### Crystals of space group R3, calculated density, density of states near the Fermi level, volume per atom and formation energy

The following table gives density, density of states near the Fermi level, volume per atom and formation energy for 9 crystals of space group R3. These are calculated values, obtained with GPAW at the PBEsol level.

```
crystal     density (g/cm³)  DOS within 0.2 eV of the Fermi level (states/eV per atom)  volume per atom (Å³)  formation energy (eV/atom)
NiCu2WO6               7.60                                                       0.44                  10.2                     -1.1305
Co3PdSi4               7.18                                                       0.43                  11.4                     -0.5911
Ni4Si3Ge               7.02                                                       0.34                  11.6                     -0.4109
Al4Co3Ni               6.00                                                       0.76                  11.9                     -0.4778
MnCo3Si3Pb             8.63                                                       0.59                  12.6                     -0.1873
IrRu3Ge4              11.43                                                       0.70                  14.3                     -0.2944
Ru3MoGe4              10.00                                                       0.73                  14.3                     -0.2733
Ti3V3GaGe              6.33                                                       1.67                  14.4                     -0.3099
Nb3AlCuMo3             8.76                                                       1.03                  15.6                     -0.0498
```

- On the whole, crystals with a larger volume per atom also have a higher formation energy.
- This does not hold for every pair. Ti3V3GaGe has the larger volume per atom (14.4 Å³ against 12.6 Å³ for MnCo3Si3Pb), yet its formation energy is lower: -0.3099 eV/atom against -0.1873 eV/atom.
- The highest formation energy belongs to Nb3AlCuMo3 (-0.0498 eV/atom) and the lowest to NiCu2WO6 (-1.1305 eV/atom).
- The 3 crystals that contain nickel have a mean formation energy of -0.6731 eV/atom, against -0.2843 eV/atom for the remainder.

The calculations do not indicate which of these crystals can be made. Some have so far been described only on paper.